Table: band gap and effective electron mass for crystals that contain titanium

For 7 crystals that contain titanium, the band gap and effective electron mass were computed with PW91 in FLEUR. The table shows them. Structure relaxation was done earlier, with PBEsol. The mean atomic mass in the table is not a calculated result. It follows from the formula.

```
crystal             band gap (eV)  electron mass (mₑ)  mean atomic mass (u)
TiC (zinc blende)            0.42                 0.6                 29.94
Ba2TiPbO6 (P4/mmm)           0.79                 0.3                 62.57
TiSiC2 (R3m)                 1.29                 0.8                 24.99
Ba2TiPbO6 (Fm-3m)            1.56                 0.4                 62.57
Sr2TiPbO6 (I4/m)             1.76                 0.4                 52.63
KScTi2O6 (I-42m)             2.07                 1.3                 27.58
HfTiSn2O8 (P-1)              2.11                 1.0                 49.31
```

- The effective electron mass is largest for KScTi2O6 (1.3 mₑ) and smallest for Ba2TiPbO6 (P4/mmm) (0.3 mₑ).
- Crystals with a larger effective electron mass mostly have a lower mean atomic mass, though not without exceptions.
- KScTi2O6 and TiSiC2 go against this. The effective electron mass of KScTi2O6 is larger (1.3 mₑ against 0.8 mₑ), but its mean atomic mass is higher (27.58 u against 24.99 u).

With PW91, calculated band gaps usually come out smaller than measured ones.